# Calculated band gap, effective electron mass and lattice parameter a for crystals of space group Pm-3m that contain oxygen

Listed here are 8 crystals of space group Pm-3m that contain oxygen and their band gap, effective electron mass and lattice parameter a, each value calculated by Quantum ESPRESSO with PBE.

\begin{tabular}{lrrr}
\hline
crystal & band gap (eV) & electron mass (mₑ) & a (Å) \\
\hline
K3IO & 1.0 & 0.321 & 5.374 \\
Li8Se3O & 2.4 & 0.421 & 5.691 \\
Li8SeO3 & 2.7 & 0.562 & 5.030 \\
BaSr3O4 & 2.6 & 0.522 & 5.313 \\
Sr4SeO3 & 2.6 & 0.478 & 5.579 \\
Ba3SrO4 & 2.2 & 0.515 & 5.505 \\
K3AuO & 0.6 & 0.360 & 5.312 \\
K3BrO & 0.9 & 0.357 & 5.270 \\
\hline
\end{tabular}

The effective electron mass of Li8SeO3, 0.562 mₑ, is the largest in the table. That of K3IO, 0.321 mₑ, is the smallest. A larger effective electron mass generally goes with a larger band gap here, though not in every case. Compare K3AuO and K3IO. K3AuO has a larger effective electron mass (0.360 mₑ vs 0.321 mₑ), but its band gap is smaller: 0.6 eV vs 1.0 eV.